# Computed mean nearest-neighbour distance and density for crystals that contain indium

For 13 crystals that contain indium we calculated the mean nearest-neighbour distance and density with GFN1-xTB, using tblite 0.8.0. The results are collected in the table below. Unlike the other columns, the mean atomic mass needs no calculation, since the formula alone determines it.

```
crystal,structure,mean atomic mass (u),mean nearest-neighbour distance (Å),density (g/cm³)
Ga3InO6,R3,42.0,1.9255,6.30
TiIn3N4,Pm-3m,56.0,2.2905,7.74
AlGaInP3,Pc,50.7,2.4158,3.65
Al3GaInAs5,Cm,64.0,2.4217,4.67
AlGaIn2P4,I-4,56.3,2.4236,3.92
AlGa2In2P5,Imm2,55.1,2.4457,3.89
Ga4InAs5,I-4,76.8,2.4863,5.27
Ga2In2SbAs3,P3m1,89.5,2.5578,5.59
In3As2P,Imm2,87.5,2.5964,5.28
In4SbAsP2,Pmm2,89.7,2.6195,5.21
In6SbAs4P,Cm,95.1,2.6229,5.50
InAs,wurtzite,94.9,2.6335,5.60
In7SbAs6,I-4m2,98.2,2.6510,5.62
```

The mean nearest-neighbour distance spans a range from 1.9255 Å for Ga3InO6 up to 2.6510 Å for In7SbAs6. The table shows a positive tendency between mean nearest-neighbour distance and mean atomic mass. A larger mean nearest-neighbour distance mostly comes with a higher mean atomic mass. When AlGa2In2P5 and Al3GaInAs5 are compared, the tendency is reversed: AlGa2In2P5 has the larger mean nearest-neighbour distance, 2.4457 Å against 2.4217 Å, yet its mean atomic mass is lower, 55.1 u against 64.0 u.